## Computed Debye temperature, maximum zone-centre phonon frequency without LO shift, longitudinal speed of sound and density of states near the Fermi level for crystals that contain vanadium

Using PBEsol as implemented in the unnamed code, we computed the Debye temperature, maximum zone-centre phonon frequency without LO shift, longitudinal speed of sound and density of states near the Fermi level of 13 crystals that contain vanadium. The table below summarizes these values.

```
crystal    structure  elastic Debye temperature (K)  max. phonon at Γ, no LO shift (cm⁻¹)  longitudinal speed of sound (km/s)  DOS within 0.2 eV of the Fermi level (states/eV per atom)
TiV3Al2C2       P3m1                          757.9                                   714                               8.592                                                       0.49
TaNbVN3         Amm2                          743.7                                   635                               8.066                                                       0.15
VWSi4         P4/mmm                          679.4                                   435                               7.725                                                       0.31
VWC2           P-3m1                          693.9                                   704                               7.643                                                       0.63
V2W3N5         P-6m2                          674.2                                   617                               7.395                                                       0.42
HfNbV2N4      P4/mmm                          648.7                                   655                               7.383                                                       0.73
Ta3VC4          Cmmm                          637.5                                   753                               7.076                                                       0.37
V2Co          I4/mcm                          455.0                                   395                               6.624                                                       1.11
NbVC           I-4m2                          464.6                                   778                               6.621                                                       0.87
V7Cu           Im-3m                          409.8                                   309                               6.274                                                       1.26
V6Mo             R-3                          382.2                                   260                               6.233                                                       1.43
V2FeW        Heusler                          467.7                                   274                               6.124                                                       0.61
V2SnC       P6_3/mmc                          469.9                                   695                               5.922                                                       0.74
```

The highest Debye temperature in the table belongs to TiV3Al2C2 (757.9 K), and the lowest belongs to V6Mo (382.2 K). In general, the longitudinal speed of sound is higher where the Debye temperature is higher, although the trend is not strict. Compare V2SnC with V2Co. The Debye temperature is higher for V2SnC (469.9 K against 455.0 K), but the longitudinal speed of sound of V2SnC is lower (5.922 km/s against 6.624 km/s). The same kind of exception also appears for V2FeW and V7Cu, where the higher Debye temperature belongs to V2FeW (467.7 K against 409.8 K) and yet the longitudinal speed of sound of V2FeW is lower, at 6.124 km/s compared with 6.274 km/s for V7Cu. Averaged over the 3 crystals that contain nitrogen, the Debye temperature is 688.9 K, compared with 541.8 K for the remaining ones.